The table below lists density, formation energy and lattice parameter a for 7 crystals of space group C222 that contain nitrogen, all calculated with SevenNet-0 in SevenNet 0.13.0.

| crystal | density (g/cm³) | formation energy (eV/atom) | a (Å) |
|---|---|---|---|
| In6P5N | 4.9 | −0.0898 | 5.81 |
| Ga2In4As4PN | 5.3 | −0.1311 | 5.80 |
| Ga6P5N | 4.2 | −0.3200 | 5.37 |
| Al4Ga2As4PN | 4.0 | −0.4732 | 5.43 |
| Li2TaNb3In2N8 | 7.7 | −0.6075 | 6.27 |
| Li2Ta3NbIn2N8 | 9.4 | −0.6535 | 6.25 |
| Al6P5N | 2.5 | −0.6718 | 5.31 |

If you compare crystals two at a time, the one with the higher density mostly also has the larger lattice parameter a. The tendency does not hold for Ga2In4As4PN compared with In6P5N. Although the density of Ga2In4As4PN is higher, at 5.3 g/cm³ against 4.9 g/cm³, its lattice parameter a of 5.80 Å is smaller than the 5.81 Å of In6P5N.

The largest lattice parameter a in the table belongs to Li2TaNb3In2N8 (6.27 Å), the smallest to Al6P5N (5.31 Å). Taking the 4 crystals that contain indium on their own gives a mean lattice parameter a of 6.03 Å, against 5.37 Å for the others. Calculations of this kind don't tell us whether all of these crystals can be made. Some of them exist only on paper.